Here we give the net spin moment per atom and density of states near the Fermi level for 16 crystals that contain oxygen. These are calculated values, obtained with r2SCAN+rVV10 in VASP 6.6.1. Before these calculations, all structures were relaxed with a different method, PBEsol.

```
crystal                    net moment per atom (μB)  DOS within 0.2 eV of the Fermi level (states/eV per atom)
NdMnO3 (cubic perovskite)                      1.40                                                      1.408
HfTi2PbO6 (P4/mmm)                             0.19                                                      0.441
FeRuBi2O6 (R3)                                 0.49                                                      0.590
NdVO3 (cubic perovskite)                       1.00                                                      1.449
NaTiO2 (R-3m)                                  0.16                                                      0.550
Ca2TiFeO6 (P4/mmm)                             0.27                                                      0.252
NdNiO3 (cubic perovskite)                      0.80                                                      1.399
SrCoCO2 (P4/mmm)                               0.13                                                      0.462
VO2 (rutile)                                   0.33                                                      0.439
LaFeO3 (R-3c)                                  0.81                                                      0.330
TiTaO4 (Cmmm)                                  0.13                                                      0.443
VSeO (Pmn2_1)                                  0.46                                                      0.503
Nd2CrFeO6 (P4/mmm)                             1.36                                                      1.208
NdCoO3 (cubic perovskite)                      0.01                                                      2.599
RuWO5 (I4mm)                                   0.21                                                      0.363
VSO (Pmn2_1)                                   0.33                                                      0.337
```

We see no consistent pattern linking density of states near the Fermi level to net spin moment per atom among these crystals.